Computed gap between filled and empty levels and maximum atomic spin moment of point defects in crystals that contain chlorine

What follows is a table of 7 point defects in crystals that contain chlorine with their gap between filled and empty levels and maximum atomic spin moment. None of the values is measured. All were calculated at the PBE0 level using VASP 6.6.1. The geometry of each crystal comes from an earlier relaxation with PBEsol.

```
crystal,crystal structure,defect,gap between filled and empty levels (eV),max. spin moment of an atom (μB)
KCl,Immm,"O-doped, −1% biaxial strain in the (110) plane, cell of 32 atoms",4.3,0.7
K2NaCl3,P-3m1,"16.7% Se, +1.5% biaxial strain in the (0001) plane",0.0,0.6
Cs2TiCl6,Fm-3m,"S-doped, cell of 36 atoms",2.2,0.5
NaCl,rock salt,"Se-doped, cell of 54 atoms",2.3,0.5
CsICl2,R-3m,"Te-doped, cell of 32 atoms",1.7,0.5
KNa4Cl5,Immm,"H interstitial, cell of 31 atoms",4.5,0.3
MgAg6Cl8,Fm-3m,"Ag vacancy, cell of 29 atoms",0.0,0.1
```

In this set, the gap between filled and empty levels does not follow the maximum atomic spin moment in any recognisable way. The maximum atomic spin moment spans from 0.1 μB for the Ag vacancy in MgAg6Cl8 up to 0.7 μB for O-doped KCl.